## Results for crystals that contain tellurium: minimum direct gaps

GPAW 26.7.0 was used with MS2 to calculate the minimum direct gaps of 8 crystals that contain tellurium. The table gives the results. All structures had first been relaxed with PBEsol. The mean atomic mass was worked out from the formula. The calculations did not produce it.

```
crystal      structure  mean atomic mass (u)  minimum direct gap (eV)
Ge3TeSeS          P3m1                  76.1                      0.4
Pb3TeSeS          P3m1                 143.4                      0.4
FeTeS           Pmn2_1                  71.8                      0.8
MgScTe2I         I-4m2                  90.3                      1.2
TaAu3Te2Se2       Cmm2                 148.1                      1.3
GeTeO4            Cmmm                  44.0                      1.6
TaCu3Te2Se2       Cmm2                  98.1                      1.7
TaAg3Te2Se2       Cmm2                 114.7                      1.8
```

The table shows no clear relation between the minimum direct gap and the mean atomic mass. Going down a group changes one element in TaCu3Te2Se2 1.7 eV, TaAg3Te2Se2 1.8 eV, TaAu3Te2Se2 1.3 eV. The minimum direct gap changes direction along the way. The crystals that contain sulfur number 3. They have a mean minimum direct gap of 0.5 eV. For the rest it is 1.5 eV.